# Data on indium-doped crystals: change in volume per atom, distance to the site's neighbours and maximum gap near the Fermi level

The change in volume per atom, distance to the site's neighbours and maximum gap near the Fermi level of the 12 indium-doped crystals in the following table are calculated values, obtained with PBEsol as implemented in the unnamed plane-wave code.

```
crystal     crystal structure                      defect  change in volume (%)  mean distance to neighbours (Å)  max. gap near the Fermi level (eV)
CuSnF6                    P-1  In-doped, cell of 32 atoms                 -2.38                            2.091                                1.96
CaSc2O4                  Cmcm  In-doped, cell of 42 atoms                 -0.73                            2.279                                2.74
IrSnSe                 P2_1/c  In-doped, cell of 36 atoms                  0.10                            2.725                                0.45
MgSe                rock salt  In-doped, cell of 54 atoms                  0.97                            2.795                                1.13
MgSnAsP            I2_12_12_1  In-doped, cell of 40 atoms                  1.01                            2.612                                0.70
SiGe              zinc blende  In-doped, cell of 54 atoms                  1.07                            2.546                                0.32
CaV2O5                   Pmmn  In-doped, cell of 32 atoms                  2.02                            1.961                                1.21
SrCaZn4P4                C2/m  In-doped, cell of 30 atoms                  2.16                            2.544                                0.59
Mg2SiO4                spinel  In-doped, cell of 56 atoms                  2.49                            2.248                                3.63
ZnCu2SiSe4             Pmn2_1  In-doped, cell of 32 atoms                  2.50                            2.730                                0.20
MgGeO3                    R-3  In-doped, cell of 40 atoms                  3.35                            2.201                                3.22
GeO2                     Pbcn  In-doped, cell of 24 atoms                  4.99                            2.101                                1.69
```

Among the entries, In-doped GeO2 has the largest change in volume per atom at 4.99 %, while In-doped CuSnF6 has the smallest, at -2.38 %. Within this set, knowing the distance to the site's neighbours of a crystal says little about its change in volume per atom. In-doped CuSnF6 and In-doped GeO2 have nearly the same distance to the site's neighbours, 2.091 Å and 2.101 Å, but clearly different values of the change in volume per atom, -2.38 % and 4.99 %.